For 9 point defects in crystals that contain oxygen, the maximum atomic spin moment, maximum gap near the Fermi level and substitution energy were calculated with PBE using Quantum ESPRESSO 7.5, and the results are collected in the following table.

| crystal | crystal structure | defect | max. spin moment of an atom (μB) | max. gap near the Fermi level (eV) | substitution energy (eV) |
|---|---|---|---|---|---|
| Si2GeO6 | C2 | Ag-doped, cell of 36 atoms | 0.171 | 3.1 | 8.3 |
| Li2TaNbO6 | R3 | Pd-doped, cell of 40 atoms | 0.679 | 0.9 | 5.4 |
| Zr3HfO8 | Immm | V-doped, cell of 24 atoms | 0.832 | 1.2 | 4.1 |
| SiGe3N4O2 | P1 | S-doped, cell of 30 atoms | 0.116 | 2.0 | 2.8 |
| MgZnO2 | P3m1 | Cu-doped, cell of 32 atoms | 0.568 | 0.8 | 2.5 |
| LaCrO3 | R-3c | Fe-doped, cell of 30 atoms | 3.635 | 0.6 | 1.8 |
| SnSiO4 | C222_1 | Sb-doped, cell of 24 atoms | 0.204 | 1.3 | 1.4 |
| KSrVO4 | Pnma | Y-doped, cell of 28 atoms | 0.365 | 3.6 | 0.4 |
| CsRbCl2O6 | R3m | Se-doped, cell of 30 atoms | 0.192 | 4.2 | -1.6 |

The maximum gap near the Fermi level spans from 0.6 eV for Fe-doped LaCrO3 up to 4.2 eV for Se-doped CsRbCl2O6. In most cases, a crystal with a larger maximum atomic spin moment has a smaller maximum gap near the Fermi level. Against this trend, V-doped Zr3HfO8 has a larger maximum atomic spin moment than Cu-doped MgZnO2 (0.832 μB and 0.568 μB), but a maximum gap near the Fermi level that is larger, 1.2 eV as opposed to 0.8 eV.